**Calculated values of minimum direct gap and effective hole mass across crystals that contain cadmium**

We compute the minimum direct gap and effective hole mass of 8 crystals that contain cadmium with LAK, using VASP, and collect the results in the table below. We relax all crystal structures with PBEsol before these calculations. We obtain the mean atomic mass from the chemical formula, not from the calculations.

| crystal | structure | mean atomic mass (u) | minimum direct gap (eV) | hole mass (mₑ) |
|---|---|---|---|---|
| Al2CdTe2Se2 | C2 | 83 | 2.352 | 0.395 |
| Zn4CdSe5 | R3m | 77 | 1.896 | 0.447 |
| MgZn3Cd3Se7 | R3m | 79 | 1.799 | 0.404 |
| CdPb5Se6 | C2/m | 135 | 1.324 | 0.380 |
| Cd5HgSeS5 | P3m1 | 83 | 1.173 | 0.429 |
| Zn3CdO4 | Cm | 47 | 0.963 | 0.529 |
| ZnCdHgSe3 | Imm2 | 103 | 0.903 | 0.213 |
| Cd5HgTeSe5 | P3m1 | 107 | 0.314 | 0.270 |

Zn3CdO4 has the largest effective hole mass in the table (0.529 mₑ), and ZnCdHgSe3 has the smallest effective hole mass (0.213 mₑ). A higher mean atomic mass mostly goes with a smaller effective hole mass in this set. CdPb5Se6 and ZnCdHgSe3 illustrate a departure: the mean atomic mass is 135 u for CdPb5Se6 and 103 u for ZnCdHgSe3, but the effective hole mass of CdPb5Se6 (0.380 mₑ) is larger than that of ZnCdHgSe3 (0.213 mₑ). Averaged over the 3 crystals that contain mercury, the effective hole mass is 0.304 mₑ. The other crystals give a mean of 0.431 mₑ.